This section collects mean nearest-neighbour distance and Debye temperature for 14 crystals of space group P3m1. The values are results of PBE calculations carried out with VASP 6.6.1. The mean atomic mass listed in the table is not a calculated result. It follows directly from the chemical formula.

```
crystal    mean nearest-neighbour distance (Å)  elastic Debye temperature (K)  mean atomic mass (u)
Cd2HgSeS2                               2.6064                          184.2                 94.75
In2SbP                                  2.6619                          220.1                 95.59
Zn2HgTe2S                               2.5632                          185.1                103.10
AlIn3N4                                 2.0702                          428.7                 53.43
AlGaInSb3                               2.7219                          227.7                 96.13
Al3SbP2                                 2.4303                          408.5                 44.11
AlGaInAs3                               2.5184                          295.5                 72.72
Al3AsPN                                 2.1732                          440.9                 33.47
CdHg2Te3                                2.8749                          138.5                149.40
Zn4TeSeS2                               2.4251                          278.3                 66.53
GaInP2                                  2.4458                          340.7                 61.62
Al2PN                                   2.0366                          611.2                 24.74
Mg2PBr                                  2.5846                          300.4                 39.87
MgHgTe2                                 2.8401                          149.8                120.02
```

There is a general tendency for the Debye temperature to be lower in crystals whose mean atomic mass is higher. Not every pair follows the rule. For AlIn3N4 the mean atomic mass is 53.43 u and for Mg2PBr it is 39.87 u, yet the Debye temperature of AlIn3N4 (428.7 K) is higher than that of Mg2PBr (300.4 K). Averaged over the 3 crystals that contain nitrogen, the Debye temperature is 493.6 K. For the remaining crystals the average is 248.1 K. Among these crystals, Al2PN has the highest Debye temperature (611.2 K), while CdHg2Te3 has the lowest (138.5 K).

It should be kept in mind that these calculations do not establish whether each crystal can actually be made. Some are known only as computed structures.